## Computed density, band gap and volume per atom of crystals of two elements

N12 calculations in VASP gave the density, band gap and volume per atom listed here for 19 crystals of two elements. The mean atomic mass was not calculated but followed from the formula.

```
crystal    structure  mean atomic mass (u)  density (g/cm³)  band gap (eV)  volume per atom (Å³)
In2Pt         I4/mcm                 141.6           11.662            0.0                 20.16
SnSb            Pmna                 120.2            7.373            0.0                 27.08
InSb            Pmna                 118.3            7.303            0.0                 26.90
GeSb            Pmna                  97.2            7.051            0.0                 22.89
GaSb     zinc blende                  95.7            5.557            0.0                 28.61
BaO        rock salt                  76.7            6.121            2.2                 20.80
PtN2            Pa-3                  74.4           13.493            1.5                  9.15
VSe2          rutile                  69.6            6.022            0.0                 19.20
SrO        rock salt                  51.8            5.108            3.4                 16.84
SrO         P6_3/mmc                  51.8            4.327            2.8                 19.88
CoSi           P2_13                  43.5            6.714            0.0                 10.76
GaN        rock salt                  41.9            7.539            0.8                  9.22
ZrO2            Pbcn                  41.1            5.600            4.4                 12.18
GeN2            Pa-3                  33.5            6.647            2.7                  8.38
CaO        rock salt                  28.0            3.462            3.7                 13.45
AlN         wurtzite                  20.5            3.372            4.5                 10.09
AlN        NiAs type                  20.5            4.155            5.0                  8.19
SiO2          C222_1                  20.0            2.075            6.2                 16.03
BeO        rock salt                  12.5            3.576            8.8                  5.81
```

On the whole, a larger band gap went with a lower mean atomic mass in this table. The comparison of BaO with CoSi ran the other way. With 2.2 eV against 0.0 eV, BaO had the larger band gap, yet its mean atomic mass of 76.7 u was higher than the 43.5 u of CoSi. Going down the group in CaO 3.7 eV, SrO (rock salt) 3.4 eV, BaO 2.2 eV, the band gap decreased at every step. Averaged over the 7 crystals that contain oxygen, the band gap was 4.5 eV. For the rest it was 1.2 eV.